SIESTA 5.4.2 calculations with revPBE gave the density, mean nearest-neighbour distance and formation energy of the 19 crystals of four elements tabulated below. Mean atomic mass is derived from composition and is not a calculated result.

| crystal | mean atomic mass (u) | density (g/cm³) | mean nearest-neighbour distance (Å) | formation energy (eV/atom) |
|---|---|---|---|---|
| HfSiSnO6 (P222_1) | 46.8 | 3.757 | 1.786 | −2.23 |
| SrCaTi2O6 (Amm2) | 31.9 | 4.316 | 2.036 | −3.10 |
| Li2HfWO6 (P4/m) | 47.2 | 6.554 | 2.040 | −2.48 |
| Ba2Ti3PbO9 (P3m1) | 51.3 | 6.228 | 2.043 | −2.78 |
| Ta2NbVC2 (P3m1) | 88.3 | 10.896 | 2.157 | −0.58 |
| BaCaHf2O6 (Amm2) | 63.0 | 7.167 | 2.175 | −3.27 |
| HfMoN2F2 (P-4m2) | 56.7 | 8.273 | 2.186 | −1.61 |
| ZrSi5Ge5C (Cm) | 50.6 | 3.997 | 2.287 | 0.09 |
| Ni3Pd2RuSi3 (Amm2) | 63.8 | 8.241 | 2.363 | −0.55 |
| Cu2ZnSnS4 (I-4) | 54.9 | 4.257 | 2.382 | −0.42 |
| PdIr3Si3Ge (Pm) | 105.0 | 11.420 | 2.437 | −0.58 |
| NiPt3Si2Ge2 (Pm) | 105.7 | 11.159 | 2.438 | −0.47 |
| Al3In3Co2Cu2 (Pm) | 67.0 | 6.531 | 2.535 | −0.08 |
| LaNiPtSi2 (I4mm) | 89.8 | 8.327 | 2.552 | −0.82 |
| Al8PtRh2Ru (C2/m) | 59.8 | 5.649 | 2.554 | −0.61 |
| GaIn2SbAs2 (Imm2) | 95.2 | 5.112 | 2.631 | −0.26 |
| Hg4TeSeS2 (Cm) | 134.1 | 7.464 | 2.634 | −0.36 |
| In3CuAu2Sn6 (P-3m1) | 126.2 | 7.651 | 2.893 | 0.02 |
| Ba3Sr3Sn2S2 (P-4m2) | 97.6 | 3.995 | 3.150 | −1.13 |

The mean nearest-neighbour distance is largest for Ba3Sr3Sn2S2 and smallest for HfSiSnO6, at 3.150 Å and 1.786 Å. The mean atomic mass mostly follows the mean nearest-neighbour distance, being higher in crystals whose mean nearest-neighbour distance is larger. Cu2ZnSnS4 and Ta2NbVC2 run against the tendency. Cu2ZnSnS4 has the larger mean nearest-neighbour distance, 2.382 Å against 2.157 Å, yet the lower mean atomic mass, 54.9 u against 88.3 u.